## Computed effective electron mass and lattice parameter a of selected crystals of space group C2 that contain oxygen

The table below gives the effective electron mass and lattice parameter a of 9 crystals of space group C2 that contain oxygen, all calculated with PBEsol in ABINIT.

| crystal | electron mass (mₑ) | a (Å) |
|---|---|---|
| YScSi2O7 | 1.825 | 6.68 |
| K2GePbO4 | 1.377 | 7.96 |
| K2GeSnO4 | 1.199 | 7.96 |
| Si3SnO8 | 0.758 | 7.21 |
| Si2SnO6 | 0.562 | 9.20 |
| Si2CO6 | 0.538 | 7.56 |
| Si2GeO6 | 0.531 | 8.66 |
| NaLi3Al4O8 | 0.465 | 7.26 |
| Na3LiAl4O8 | 0.439 | 7.61 |

At one end of the range stands YScSi2O7, with an effective electron mass of 1.825 mₑ. At the other stands Na3LiAl4O8, with 0.439 mₑ. No consistent connection between the lattice parameter a and the effective electron mass can be seen among these crystals.